For 13 point defects in crystals that contain oxygen, the change in volume per atom, substitution energy and distance to the site's neighbours were calculated with SevenNet-0+D3(BJ), using SevenNet. The results are given in the table below.

```
crystal     crystal structure                      defect  change in volume (%)  substitution energy (eV)  mean distance to neighbours (Å)
Ta2O5                    Cmmm  Ti-doped, cell of 28 atoms                −0.598                       1.3                             1.99
Hf2SiGeO8                 I-4  Ta-doped, cell of 24 atoms                −0.236                       3.1                             2.17
Ba2LaRuO6                 R-3   N-doped, cell of 30 atoms                 0.081                       3.7                             1.73
BaGeP2O8                 C2/m   F-doped, cell of 36 atoms                 0.333                       0.7                             1.63
La2O3                   P-3m1   F-doped, cell of 30 atoms                 0.468                      −0.2                             2.50
SrTiO3       cubic perovskite   N-doped, cell of 40 atoms                 0.645                       4.8                             1.91
ScTa2AlO8                Imm2   N-doped, cell of 36 atoms                 0.672                       5.1                             2.00
ScAl3O6                    R3   F-doped, cell of 40 atoms                 0.719                       0.9                             2.14
CaSeO4                 I4_1/a   F-doped, cell of 24 atoms                 1.852                      −0.9                             2.24
Na4SeSO8                 F222   F-doped, cell of 28 atoms                 1.981                      −0.7                             2.20
NaLiTaNbO6                 R3   K-doped, cell of 40 atoms                 2.250                       0.5                             2.59
Sr3PbO                  Pm-3m  Cl-doped, cell of 35 atoms                 3.365                       2.2                             2.84
SbOF                     Pnma  Se-doped, cell of 24 atoms                 5.440                       3.8                             2.54
```

In most cases, a larger distance to the site's neighbours goes together with a larger change in volume per atom. Comparing Ta-doped Hf2SiGeO8 with N-doped SrTiO3 shows an exception. The distance to the site's neighbours of Ta-doped Hf2SiGeO8 is larger (2.17 Å against 1.91 Å), while its change in volume per atom is smaller (−0.236 % against 0.645 %). Ti-doped Ta2O5 and F-doped BaGeP2O8 likewise go against the tendency. With a distance to the site's neighbours of 1.99 Å, Ti-doped Ta2O5 is above F-doped BaGeP2O8 at 1.63 Å. Even so, the change in volume per atom of Ti-doped Ta2O5 is smaller: −0.598 % against 0.333 %. The defects are neutral, and their energies are given for atoms exchanged with the pure elements.